### Table of band gap on the k-point mesh, formation energy and volume per atom for crystals that contain iron

For 11 crystals that contain iron, we calculated the band gap on the k-point mesh, formation energy and volume per atom with PBE+U, using VASP 6.6.1. The results are collected in the table below. A gap below 0.1 eV counts as zero.

| crystal | structure | gap on the k-point mesh (eV) | formation energy (eV/atom) | volume per atom (Å³) |
|---|---|---|---|---|
| NaAlFeF6 | Imma | 3.4 | -3.22 | 14.1 |
| Li3Mn4FeO8 | P-1 | 0.0 | -2.05 | 10.0 |
| Gd2Fe15Cu2 | R-3m | 0.0 | 0.04 | 13.3 |
| Cs4Fe2O5 | C2/c | 2.7 | -1.66 | 23.7 |
| Cd2FeSiO5 | P4/nmm | 0.8 | -2.07 | 12.8 |
| FeCoF5 | P2_1/c | 2.6 | -2.50 | 13.7 |
| Cs4BaFe3F12 | R-3m | 3.2 | -3.00 | 20.2 |
| Tb2AlFeO6 | P2_1/c | 2.8 | -3.31 | 11.1 |
| V2Fe3O8 | Cmce | 2.1 | -2.03 | 12.0 |
| Sr3InFeO6 | R-3c | 2.3 | -2.58 | 14.4 |
| LiCdFeF6 | P-31c | 4.0 | -2.75 | 12.7 |

In most cases, the crystal with the higher formation energy has the smaller band gap on the k-point mesh. Compare Cs4Fe2O5 and Cd2FeSiO5: Cs4Fe2O5 has a higher formation energy, -1.66 eV/atom against -2.07 eV/atom, and still its band gap on the k-point mesh of 2.7 eV is larger than the 0.8 eV of Cd2FeSiO5. With -2.05 eV/atom and -2.03 eV/atom, Li3Mn4FeO8 and V2Fe3O8 are nearly equal in formation energy, yet the band gap on the k-point mesh is 0.0 eV for Li3Mn4FeO8 and 2.1 eV for V2Fe3O8.